Films that contain germanium: surface energy and band gap

In this section we turn to 8 films that contain germanium, whose surface energy and band gap were calculated with PBE using GPAW with local orbitals and are set out in the table below.

```json
[
  {"crystal": "GeSnTeS(11-20)", "crystal structure": "R3m", "film": "6.3 Å", "surface energy (J/m²)": 0.382, "band gap (eV)": 0.7},
  {"crystal": "W2SiGe3(010)", "crystal structure": "Amm2", "film": "7.0 Å", "surface energy (J/m²)": 1.778, "band gap (eV)": 0.0},
  {"crystal": "Ru2SiGe(100)", "crystal structure": "P2_1", "film": "9.6 Å", "surface energy (J/m²)": 1.777, "band gap (eV)": 0.0},
  {"crystal": "GePb(110)", "crystal structure": "zinc blende", "film": "11.4 Å", "surface energy (J/m²)": 0.529, "band gap (eV)": 0.0},
  {"crystal": "GeO2(001)", "crystal structure": "P4_12_12", "film": "9.1 Å", "surface energy (J/m²)": 1.423, "band gap (eV)": 2.2},
  {"crystal": "YTlGe(010)", "crystal structure": "Cmcm", "film": "5.2 Å", "surface energy (J/m²)": 0.942, "band gap (eV)": 0.0},
  {"crystal": "Mg4SiGe(11-20)", "crystal structure": "R-3m", "film": "4.5 Å", "surface energy (J/m²)": 0.732, "band gap (eV)": 0.4},
  {"crystal": "Ge3N4(0001)", "crystal structure": "P6_3/m", "film": "6.2 Å", "surface energy (J/m²)": 1.843, "band gap (eV)": 1.0}
]
```

The band gap and the surface energy of these crystals do not appear to be related in any clear way. The highest surface energy in the table belongs to Ge3N4(0001) and the lowest to GeSnTeS(11-20), the two values being 1.843 J/m² and 0.382 J/m².